Below are the mean nearest-neighbour distance and bulk modulus of 7 crystals that contain bromine. Each value was computed with PET-OMAD-S in UPET 0.3.1.

| crystal | mean nearest-neighbour distance (Å) | bulk modulus (GPa) |
|---|---|---|
| Cu4Br3Cl (P-43m) | 2.34 | 56 |
| ZnHgAsBr (R3m) | 2.53 | 39 |
| Zn4Cd2Hg2P4BrCl3 (Fmm2) | 2.40 | 37 |
| LiCuBr2 (Pmn2_1) | 2.44 | 33 |
| Ca4SiBr4 (P-43m) | 2.90 | 28 |
| TlPbBr3 (cubic perovskite) | 3.15 | 23 |
| Cs3BrCl2 (P-3m1) | 3.54 | 17 |

The bulk modulus ranges from 17 GPa for Cs3BrCl2 to 56 GPa for Cu4Br3Cl. There is a general tendency for the bulk modulus to be lower where the mean nearest-neighbour distance is larger. Compare ZnHgAsBr (mean nearest-neighbour distance 2.53 Å, bulk modulus 39 GPa) with Zn4Cd2Hg2P4BrCl3 (mean nearest-neighbour distance 2.40 Å, bulk modulus 37 GPa). The mean nearest-neighbour distance is larger for ZnHgAsBr, but the bulk modulus is higher, contrary to the tendency.